# Calculated density and volume per atom for crystals of space group Pmm2

The table below covers 12 crystals of space group Pmm2. The density and volume per atom in it were calculated with MACE-MPA-0, using MACE. Unlike the other values, the mean atomic mass doesn't come from a calculation. The formula fixes it.

```
crystal	density (g/cm³)	volume per atom (Å³)	mean atomic mass (u)
MnFe2CoPt8	16.793	14.7	148.85
Ni2AuPd	12.388	14.1	105.19
Cu4Ag3Pt	10.850	14.8	96.61
HfTa3Si4	10.662	16.2	104.21
Hf3GeO8	9.144	11.1	61.34
ZrHfGe2N4	7.606	12.9	58.88
LiZr2Hf	7.094	21.5	91.97
Al2In2Bi3P	6.041	32.3	117.69
AlGa2InSbAs3	4.950	26.3	78.47
AlIn2BAs4	4.920	23.9	70.89
Mg2ZnHgTe3S	4.856	31.2	91.18
Ca2Zn2S3O	3.670	18.3	40.39
```

For volume per atom, the two ends are Al2In2Bi3P at 32.3 Å³ and Hf3GeO8 at 11.1 Å³. If you sort by volume per atom, the density mostly goes down, so a larger volume per atom tends to come with a lower density. Not every crystal fits, though. Al2In2Bi3P has a volume per atom of 32.3 Å³ against 18.3 Å³ for Ca2Zn2S3O, but its density, at 6.041 g/cm³, is higher than the 3.670 g/cm³ of Ca2Zn2S3O. So Al2In2Bi3P takes up more volume per atom than Ca2Zn2S3O and is still denser. Density is the mean atomic mass divided by the volume per atom, and the mean atomic mass of Al2In2Bi3P, 117.69 u, is well above the 40.39 u of Ca2Zn2S3O. That explains it. Going by the trend, MnFe2CoPt8 has the larger volume per atom, 14.7 Å³ against 11.1 Å³ for Hf3GeO8, so one would expect the usual ordering in density. It does not hold here either, since 16.793 g/cm³ for MnFe2CoPt8 is higher than 9.144 g/cm³ for Hf3GeO8. For MnFe2CoPt8, the volume per atom is larger than for Hf3GeO8, yet the density is higher. Since density is mean atomic mass over volume per atom, the heavier average atom of MnFe2CoPt8 (148.85 u compared with 61.34 u) accounts for this. If you look at MnFe2CoPt8 and Cu4Ag3Pt, the volume per atom is close, 14.7 Å³ versus 14.8 Å³, but the density is 16.793 g/cm³ versus 10.850 g/cm³, which is a clear difference.